# Calculated elastic constant C12 and shear modulus of crystals of space group R32

The elastic constant C12 and shear modulus reported here for 9 crystals of space group R32 are calculated values. I obtained them with PBE, as implemented in VASP 6.6.1, and list them in the table.

| crystal | C12 (GPa) | shear modulus (GPa) |
|---|---|---|
| ScInO3 | 139.3 | 67 |
| BaSc2B2O7 | 48.6 | 17 |
| ScAlO3 | 151.0 | 100 |
| ZnSiO3 | 205.0 | 79 |
| AlInO3 | 157.4 | 84 |
| SnO2 | 13.9 | 5 |
| AlInS3 | 70.2 | 34 |
| ScGaO3 | 146.8 | 77 |
| GeO2 | 22.3 | 13 |

I observe a general tendency for the shear modulus to be higher in crystals whose elastic constant C12 is higher, with some exceptions. The trend breaks down for ZnSiO3 relative to ScAlO3. Its elastic constant C12 is higher, at 205.0 GPa against 151.0 GPa, but its shear modulus is lower, at 79 GPa against 100 GPa. The elastic constant C12 decreases steadily along the series ScAlO3 151.0 GPa, ScGaO3 146.8 GPa, ScInO3 139.3 GPa, in which a single element moves down its group. The elastic constant C12 ranges from 13.9 GPa for SnO2 to 205.0 GPa for ZnSiO3.